## Computed maximum shift of a host atom, outward shift of the neighbours and gap between filled and empty levels in oxygen vacancies

Here are the maximum shift of a host atom, outward shift of the neighbours and gap between filled and empty levels I got for 15 oxygen vacancies. All values were calculated in VASP with PBEsol.

```
crystal    crystal structure                                                     defect  max. shift of a host atom (Å)  mean outward shift of neighbours (Å)  gap between filled and empty levels (eV)
HfGeO4                I4_1/a                                O vacancy, cell of 23 atoms                            0.3                                -0.347                                     2.897
Cu2O                   Pn-3m                                O vacancy, cell of 23 atoms                            0.3                                -0.325                                     0.943
Si2GeO6                   C2                  O vacancy (site 3 of 3), cell of 35 atoms                            0.6                                -0.267                                     4.280
MgCO3                   R-3c                                O vacancy, cell of 29 atoms                            0.2                                -0.179                                     3.347
SiO2                   I-4m2                  O vacancy (site 2 of 3), cell of 29 atoms                            0.2                                -0.177                                     5.370
MgAlGaO4                 R3m                 O vacancy (next to 3 Ga), cell of 27 atoms                            0.2                                -0.168                                     2.212
CrCuSO                    Pm                  O vacancy (site 1 of 2), cell of 31 atoms                            1.0                                -0.146                                     0.459
ZrHf2TiO8              P-42m                  O vacancy (4-fold site), cell of 23 atoms                            0.1                                -0.140                                     0.741
MgGa4CdO8              F-43m        O vacancy (next to 1 Cd and 3 Ga), cell of 27 atoms                            0.6                                -0.130                                     1.030
AlGaCu2O4              P-3m1        O vacancy (next to 3 Al and 1 Cu), cell of 31 atoms                            0.4                                -0.100                                     1.275
Si2GeSnO8               Cmm2  O vacancy (next to 1 Ge, 1 Si and 1 Sn), cell of 23 atoms                            0.4                                -0.085                                     1.916
Mg3CdO4                   Pm                  O vacancy (site 3 of 4), cell of 31 atoms                            0.5                                -0.023                                     1.849
ZrHfTeO3                   –           O vacancy (site 3 of 3), sheet, cell of 23 atoms                            0.0                                 0.002                                     0.370
ScGa2InO6               P3m1                 O vacancy (next to 4 Ga), cell of 29 atoms                            0.4                                 0.011                                     0.424
WO3                   P4/nmm                  O vacancy (next to 1 W), cell of 31 atoms                            0.3                                 0.350                                     0.000
```

The outward shift of the neighbours and the gap between filled and empty levels tended to move in opposite directions: where the outward shift of the neighbours was larger, the gap between filled and empty levels was mostly smaller. This did not hold for the O vacancy in Mg3CdO4 compared with the O vacancy in CrCuSO. With a larger outward shift of the neighbours of -0.023 Å against -0.146 Å, the O vacancy in Mg3CdO4 still had a larger gap between filled and empty levels, 1.849 eV against 0.459 eV. The 3 crystals that contain silicon had a mean gap between filled and empty levels of 3.855 eV, against 1.296 eV for the rest.